Crystals of space group Pm: effective electron mass and band gap

The following table gives effective electron mass and band gap for 11 crystals of space group Pm, as calculated by SIESTA 5.4.2 at the PBEsol level. Crystal structures were relaxed with PBE before these calculations. Unlike the other columns, mean atomic mass does not come from the calculations but from the formula.

\begin{tabular}{lrrr}
\hline
crystal & mean atomic mass (u) & electron mass (mₑ) & band gap (eV) \\
\hline
Zn4Cd4TeSe3S4 & 75.2 & 0.09 & 0.5 \\
HfSi3Pb2N8 & 56.4 & 0.38 & 0.5 \\
Zn7CdTeSe3S4 & 66.4 & 0.11 & 0.7 \\
Zn8TeSe3S4 & 63.5 & 0.12 & 0.8 \\
Hf2Si3PbN8 & 54.3 & 0.39 & 0.8 \\
Y3Al3InSbN8 & 43.5 & 0.67 & 1.4 \\
YAlGa2N4 & 38.9 & 0.20 & 1.6 \\
Zr3HfSi2N8 & 44.3 & 0.51 & 1.7 \\
ZrHfSi2Ge2N8 & 41.7 & 0.39 & 1.9 \\
LaLu2YO6 & 67.4 & 0.55 & 3.4 \\
CsRbP2H4O8 & 25.8 & 0.49 & 4.9 \\
\hline
\end{tabular}

Of all entries, Y3Al3InSbN8 has the largest effective electron mass, at 0.67 mₑ, and Zn4Cd4TeSe3S4 the smallest, at 0.09 mₑ. Crystals with a larger band gap tend to have a larger effective electron mass. The tendency does not hold for ZrHfSi2Ge2N8 compared with Y3Al3InSbN8. Although ZrHfSi2Ge2N8 has the larger band gap (1.9 eV, against 1.4 eV for Y3Al3InSbN8), its effective electron mass of 0.39 mₑ is smaller than the 0.67 mₑ of Y3Al3InSbN8. The 3 crystals that contain selenium have a mean effective electron mass of 0.11 mₑ. For the others, the mean is 0.45 mₑ.